Calculated density and estimated Vickers hardness are given for 12 crystals that contain arsenic. The calculations were done with MACE-MPA-0 in MACE 0.3.16. The mean atomic mass is fixed by the formula. It is not obtained from the calculations.

| crystal | structure | mean atomic mass (u) | density (g/cm³) | estimated Vickers hardness (GPa) |
|---|---|---|---|---|
| In5SbAs4 | I-4m2 | 99.6 | 5.34 | 2.90 |
| Al2Ga3InSb4As2 | Cm | 84.6 | 4.89 | 3.94 |
| AlGaInSbAs2 | C2 | 80.5 | 4.88 | 3.92 |
| AlIn3SbAsP2 | Cm | 78.8 | 4.70 | 3.84 |
| Al2Ga3Sb3As2 | R3m | 77.8 | 4.75 | 3.98 |
| AlIn2As2P | Imm2 | 72.9 | 4.62 | 4.25 |
| Al3B2Sb4As | Imm2 | 66.5 | 4.65 | 3.46 |
| Al3BSb2As2 | Amm2 | 60.6 | 4.29 | 3.96 |
| GaAl3As4 | P3m1 | 56.3 | 3.97 | 5.08 |
| Al2Ga3InAs3N3 | P31m | 53.7 | 5.21 | 5.37 |
| Al4AsP3 | I-42m | 34.5 | 2.69 | 6.52 |
| Al3AsPN | Cm | 33.5 | 3.19 | 5.48 |

- The estimated Vickers hardness and the mean atomic mass tend to move in opposite directions. A higher estimated Vickers hardness is mostly found with a lower mean atomic mass.
- Al2Ga3InSb4As2 is an exception. Its estimated Vickers hardness is higher than that of Al3B2Sb4As (3.94 GPa against 3.46 GPa). Yet its mean atomic mass, 84.6 u, is higher than that of Al3B2Sb4As, 66.5 u.
- AlIn2As2P and Al3BSb2As2 form a further exception. Estimated Vickers hardness: 4.25 GPa for AlIn2As2P, 3.96 GPa for Al3BSb2As2. So the higher estimated Vickers hardness belongs to AlIn2As2P. Mean atomic mass: 72.9 u for AlIn2As2P, 60.6 u for Al3BSb2As2. Against the tendency, the mean atomic mass of AlIn2As2P is higher.
- The crystals that contain antimony number 7. A mean estimated Vickers hardness of 3.71 GPa is found for them, against 5.34 GPa for the rest.
- At the top of the range in estimated Vickers hardness stands Al4AsP3, with 6.52 GPa. At the bottom stands In5SbAs4, with 2.90 GPa.